The table lists the maximum zone-centre phonon frequency without LO shift and lattice parameter a of 9 crystals with the half-Heusler structure, which we calculate with PET-OMat-S in UPET 0.3.1.

```
crystal,"max. phonon at Γ, no LO shift (cm⁻¹)",a (Å)
TiCoAs,274.12,5.61
IrMoSi,289.40,5.85
ZnNiSb,194.73,5.94
NbGaPt,208.01,6.08
AlInPt,199.47,6.23
MgZnSn,176.73,6.46
YPtSb,174.69,6.62
LaPtSb,146.53,6.86
MgInSb,130.99,7.10
```

Of all crystals listed, IrMoSi shows the highest maximum zone-centre phonon frequency without LO shift, at 289.40 cm⁻¹, while MgInSb shows the lowest, at 130.99 cm⁻¹. A higher maximum zone-centre phonon frequency without LO shift largely goes together with a smaller lattice parameter a, though not for every pair of crystals. The tendency does not hold for IrMoSi and TiCoAs. With a maximum zone-centre phonon frequency without LO shift of 289.40 cm⁻¹, IrMoSi exceeds TiCoAs (274.12 cm⁻¹) in this respect, but its lattice parameter a of 5.85 Å is larger than that of TiCoAs, which is 5.61 Å. The 4 crystals that contain antimony have a mean maximum zone-centre phonon frequency without LO shift of 161.74 cm⁻¹, and the others one of 229.55 cm⁻¹.